For 6 single layers that contain chlorine, the mean nearest-neighbour distance, ionisation energy and electron affinity below were calculated with PBEsol+D3(BJ) in GPAW.

| crystal | mean nearest-neighbour distance (Å) | ionisation energy (eV) | electron affinity (eV) |
|---|---|---|---|
| Al2NCl | 1.939 | 5.4 | 2.96 |
| In2NCl | 2.174 | 5.6 | 4.40 |
| Ga2NCl | 2.007 | 5.8 | 3.46 |
| BeCl2 | 2.237 | 7.5 | 1.72 |
| BiCl3 | 2.712 | 7.6 | 4.25 |
| CdCl2 | 2.613 | 7.8 | 3.83 |

As a rule, a larger mean nearest-neighbour distance goes with a higher ionisation energy in this table. One exception: In2NCl has a larger mean nearest-neighbour distance than Ga2NCl (2.174 Å against 2.007 Å), while its ionisation energy is lower (5.6 eV against 5.8 eV). The largest mean nearest-neighbour distance belongs to BiCl3, the smallest to Al2NCl.